## The band gap and electron affinity of films that contain germanium

Here I collect 15 films that contain germanium together with their band gap and electron affinity. All values come from my own PBE+D3(BJ) calculations in VASP. For the structures I relied on a prior relaxation with PBE, a separate method from the one behind these numbers.

| crystal | crystal structure | film | band gap (eV) | electron affinity (eV) |
|---|---|---|---|---|
| GeO2(0001) | P3_121 | 9.6 Å | 3.267 | 4.98 |
| GeSnO4(001) | P2/c | 5.1 Å | 2.645 | 5.86 |
| SiGeO4(001) | P2_1 | 21.4 Å | 2.538 | 5.52 |
| Ge2N2O(010) | Cmc2_1 | 11.7 Å | 1.633 | 4.99 |
| SnGeSiC(11-20) | P3m1 | 3.8 Å | 0.745 | 3.99 |
| ZnGeP2(110) | I-42d | 7.8 Å | 0.715 | 4.61 |
| Si3GeC2(100) | Imm2 | 9.7 Å | 0.548 | 4.69 |
| Ge3N4(0001) | P6_3/m | 4.7 Å | 0.409 | 5.69 |
| Ge5Sn5H4(110) | – | 11 Å, H-capped, H at the surface | 0.329 | 4.14 |
| Si2Ge2SnC(010) | Cm | 7.4 Å | 0.301 | 4.28 |
| Al8SiGeC4(11-20) | – | 7 Å, Ge at the surface | 0.272 | 3.90 |
| SiGe2C(11-20) | P3m1 | 7.2 Å | 0.208 | 4.49 |
| Si2GeSn3(010) | Imm2 | 8.6 Å, H-capped | 0.181 | 4.07 |
| Ge2SnPb(11-20) | P3m1 | 8.9 Å | 0.159 | 4.25 |
| SrCaGe(001) | Pnma | 18.4 Å | 0.150 | 2.37 |

The band gap ranges from 0.150 eV for SrCaGe(001) up to 3.267 eV for GeO2(0001). Where the band gap is larger, the electron affinity is mostly larger as well.

Compare SnGeSiC(11-20) and SiGe2C(11-20). The band gap is 0.745 eV for SnGeSiC(11-20) and 0.208 eV for SiGe2C(11-20), the electron affinity 3.99 eV and 4.49 eV. Here the crystal with the larger band gap has the smaller electron affinity, contrary to the trend. Here is another case that does not fit. Compared with Ge3N4(0001), GeO2(0001) has the larger band gap, 3.267 eV against 0.409 eV, and still its electron affinity is smaller: 4.98 eV as opposed to 5.69 eV. The mean band gap is 2.521 eV for the 4 crystals that contain oxygen and 0.365 eV for all others.